Here are 12 crystals of space group Imma. We calculated their formation energy and mean nearest-neighbour distance with SevenNet-l3i5, using SevenNet.

```
crystal    formation energy (eV/atom)  mean nearest-neighbour distance (Å)
LaAlO3                        −3.3150                                 2.03
MgGaInO4                      −1.9734                                 2.05
LaGaO3                        −2.6768                                 2.08
SrRuO3                        −1.7609                                 2.11
Cd2SnO4                       −1.3232                                 2.15
SrNbO3                        −2.7646                                 2.17
BaZrPb2O7                     −1.8142                                 2.22
BaSnO3                        −2.1840                                 2.27
CoNi3Si8                      −0.3998                                 2.33
CoIrW                         −0.0906                                 2.54
MgZnNi                        −0.2989                                 2.57
NiPd                           0.0461                                 2.63
```

The mean nearest-neighbour distance runs from 2.03 Å for LaAlO3 up to 2.63 Å for NiPd. Now compare the formation energy with the mean nearest-neighbour distance. A higher formation energy mostly comes with a larger mean nearest-neighbour distance. The trend isn't perfect. Compare MgGaInO4 with SrNbO3. Formation energy: −1.9734 eV/atom and −2.7646 eV/atom. Mean nearest-neighbour distance: 2.05 Å and 2.17 Å. So MgGaInO4 has the higher formation energy, but its mean nearest-neighbour distance is smaller. One more case is SrRuO3 against BaSnO3. The formation energy goes −1.7609 eV/atom for SrRuO3 and −2.1840 eV/atom for BaSnO3. The mean nearest-neighbour distance goes 2.11 Å for SrRuO3 and 2.27 Å for BaSnO3. So SrRuO3 has the higher formation energy, but its mean nearest-neighbour distance is smaller.